Net spin moment per atom and degree of spin polarisation near the Fermi level results for crystals of two elements

Calculations with PW91 in FLEUR were carried out for 14 crystals of two elements. The table lists the resulting net spin moment per atom and degree of spin polarisation near the Fermi level. The geometries used were taken from prior relaxations with PBEsol.

| crystal | structure | net moment per atom (μB) | degree of spin polarisation (%) |
|---|---|---|---|
| VPd3 | I4/mmm | 0.12 | 29.2 |
| VSn2 | P6_422 | 0.16 | 29.1 |
| V3Se4 | C2/m | 0.28 | 14.2 |
| Ni3Cu | I4/mmm | 0.37 | 65.9 |
| Ni3Pd | Cmmm | 0.58 | 78.8 |
| Fe2P | antifluorite | 0.67 | 60.2 |
| CoAg | Cmmm | 0.83 | 69.0 |
| Co2Ru | P-3m1 | 0.86 | 23.1 |
| MnNi3 | Cu3Au type | 1.13 | 11.5 |
| Co4Ir | I4/mmm | 1.19 | 29.0 |
| Co2Pd | P-3m1 | 1.23 | 60.0 |
| Co2Pd | P-6m2 | 1.26 | 69.8 |
| Co2Pd | Immm | 1.26 | 76.2 |
| GaFe3 | P6_3/mmc | 1.57 | 9.0 |

Of all entries, GaFe3 had the largest net spin moment per atom (1.57 μB) and VPd3 the smallest (0.12 μB). The net spin moment per atom and the degree of spin polarisation near the Fermi level appeared unrelated for this set. Averaged over the 3 crystals that contain vanadium, the net spin moment per atom was 0.19 μB. For the rest it was 1.00 μB.